Here we turn to 16 nitrogen-doped crystals, whose maximum gap near the Fermi level, substitution energy and change in volume per atom were calculated with PBE. All calculations were made in Quantum ESPRESSO, and the table below sets out the results.

```
crystal     crystal structure                                                             defect  max. gap near the Fermi level (eV)  substitution energy (eV)  change in volume (%)
AlP               zinc blende                                          N-doped, cell of 32 atoms                                1.40                      -0.2                -4.056
AlGa2AsP2                Imm2                                          N-doped, cell of 30 atoms                                1.02                       0.5                -3.888
ZnS                  wurtzite                                          N-doped, cell of 36 atoms                                1.95                       3.2                -2.919
Y3C2I                   P-3m1                                          N-doped, cell of 24 atoms                                0.33                      -2.5                -1.219
Al2CS                     R3m  N-doped, −2% biaxial strain in the (0001) plane, cell of 28 atoms                                1.01                      -1.7                -0.725
TiSi4C5                   R3m                                          N-doped, cell of 40 atoms                                1.21                      -0.9                -0.337
LaTaO4                 Cmc2_1                                          N-doped, cell of 24 atoms                                2.06                       5.6                -0.205
BaSrTi2O6                P4mm                                          N-doped, cell of 40 atoms                                1.52                       5.2                 0.097
MgZnO2                   R-3m                                          N-doped, cell of 28 atoms                                1.96                       5.1                 0.406
MgSeO                      R3                                          N-doped, cell of 24 atoms                                0.93                       3.8                 0.594
La2O3                   P-3m1                                          N-doped, cell of 30 atoms                                2.41                       5.2                 0.598
Sr3Ti2SnO9             P4/mmm                                          N-doped, cell of 30 atoms                                1.32                       5.1                 0.711
Ba2ZrTiO6                P4mm                                          N-doped, cell of 40 atoms                                1.94                       5.6                 0.720
HfO2                 P4_2/mnm                                          N-doped, cell of 24 atoms                                2.69                       5.3                 0.863
MgAl2O4                   R3m                                          N-doped, cell of 28 atoms                                3.17                       6.0                 0.955
BaTiO3                   Amm2                                          N-doped, cell of 30 atoms                                0.88                       5.0                 1.343
```

As a broad tendency, the crystals with the higher substitution energy are also those with the larger maximum gap near the Fermi level, but the tendency admits exceptions. Exceptions exist, and N-doped BaTiO3 and N-doped AlP provide one. Although N-doped BaTiO3 has the higher substitution energy of the two, 5.0 eV against -0.2 eV, its maximum gap near the Fermi level of 0.88 eV is smaller than that of N-doped AlP, 1.40 eV. A similar substitution energy does not mean a similar maximum gap near the Fermi level, as N-doped BaSrTi2O6 and N-doped HfO2 show. Their substitution energy is 5.2 eV and 5.3 eV, their maximum gap near the Fermi level 1.52 eV and 2.69 eV. Taking the 3 crystals that contain carbon on their own, we find a mean maximum gap near the Fermi level of 0.85 eV. For the remaining crystals the mean is 1.79 eV. The maximum gap near the Fermi level spans a range from 0.33 eV for N-doped Y3C2I up to 3.17 eV for N-doped MgAl2O4.